The table below lists the lattice parameter a and density of 10 crystals with the rock-salt structure, as I calculated them with BLYP in the unnamed code. The column with the mean atomic mass is taken from the formula, not from the calculations.

| crystal | a (Å) | density (g/cm³) | mean atomic mass (u) |
|---|---|---|---|
| ZrS | 5.33 | 5.4 | 61.6 |
| SrO | 5.25 | 4.8 | 51.8 |
| LiCl | 5.23 | 2.0 | 21.2 |
| CaO | 4.87 | 3.2 | 28.0 |
| MgO | 4.28 | 3.4 | 20.2 |
| HfN | 4.60 | 13.2 | 96.2 |
| LaSb | 6.68 | 5.8 | 130.3 |
| YSb | 6.31 | 5.6 | 105.3 |
| BaO | 5.65 | 5.6 | 76.7 |
| NaCl | 5.76 | 2.0 | 29.2 |

As a rule, the mean atomic mass and the lattice parameter a rise together in this table, though not in every case. I note HfN and NaCl as one departure from the rule. The mean atomic mass of HfN (96.2 u) is higher than that of NaCl (29.2 u), and still its lattice parameter a, 4.60 Å, is smaller than 5.76 Å. The lattice parameter a grows steadily as the changing element moves down its group (MgO 4.28 Å, CaO 4.87 Å, SrO 5.25 Å, BaO 5.65 Å). The lattice parameter a of LaSb, 6.68 Å, is the largest in the table, and that of MgO, 4.28 Å, is the smallest.